# Crystals of four elements: Poisson's ratio and formation energy

Calculations with MACE-MPA-0 in MACE 0.3.16 give the Poisson's ratio and formation energy of the 11 crystals of four elements shown in the table. The mean atomic mass is not a result of the calculations. It follows directly from the chemical formula.

\begin{tabular}{lrrrr}
\hline
crystal & structure & Poisson's ratio & formation energy (eV/atom) & mean atomic mass (u) \\
\hline
Cs5RbBr2O2 & I4/mmm & 0.27 & -1.362 & 94 \\
MnGe3TeSe3 & P4/mmm & 0.27 & -0.202 & 80 \\
Ba2TaNbO6 & P4/mmm & 0.30 & -2.963 & 64 \\
ZrHfNbN3 & P2\_1/m & 0.31 & -1.540 & 67 \\
RbMgBO3 & P6\_3/mmc & 0.32 & -2.387 & 28 \\
AlGaTlP3 & Imm2 & 0.32 & -0.272 & 66 \\
ZnCd2HgTe4 & Pm & 0.33 & -0.409 & 125 \\
GaIn3Cd2O8 & R-3m & 0.34 & -1.642 & 55 \\
Al2Ni12BiSb & Fmm2 & 0.35 & -0.191 & 68 \\
Y4TeSeO4 & Cmmm & 0.35 & -3.089 & 63 \\
MgHg3S2O2 & P3m1 & 0.39 & -0.602 & 90 \\
\hline
\end{tabular}

The mean atomic mass and the Poisson's ratio show no clear relation in this table. These results say nothing about whether each crystal can be made, and some of the crystals are known only from calculations.